For 17 crystals that contain mercury, the table gives the density, density of states near the Fermi level and mean nearest-neighbour distance. The calculations used r2SCAN as implemented in VASP 6.6.1. The column for mean atomic mass is derived from the formula alone.

```
crystal,structure,density (g/cm³),DOS within 0.2 eV of the Fermi level (states/eV per atom),mean nearest-neighbour distance (Å),mean atomic mass (u)
BaHgPb,C2/m,9.027,0.2,3.208,182
TlHgBr3,cubic perovskite,6.319,0.1,2.996,129
HgNO3,R3m,6.312,0.2,1.565,53
HgPb2Te3,Immm,8.448,0.3,3.149,166
CdHg3,P6_3/mmc,11.688,0.3,3.078,179
InHg,R-3m,10.081,0.4,3.054,158
HgPd,P4/mmm,14.412,0.3,2.873,154
CdHg4Te3Se2,C2/m,9.028,0.4,2.896,146
CaHg3,Cu3Au type,10.553,0.5,3.293,160
CaHg2,P6/mmm,9.560,0.5,3.029,147
CsHgSe,Cmcm,5.982,1.1,3.131,137
HgSbSe2,R-3m,7.700,0.5,2.930,120
Al2HgC2,P-3m1,7.014,0.1,2.164,56
MgHg2O3,P-3m1,10.315,0.2,2.287,79
InHgO2,P6_3/mmc,9.012,0.3,2.223,87
AuHg,NiAs type,14.281,0.2,2.811,199
MgHg3O4,Pmmm,10.555,0.2,2.210,86
```

Crystals with a higher mean atomic mass mostly have a larger mean nearest-neighbour distance as well. An exception is AuHg. Its mean atomic mass is higher than that of CsHgSe (199 u against 137 u), but its mean nearest-neighbour distance is smaller: 2.811 Å against 3.131 Å.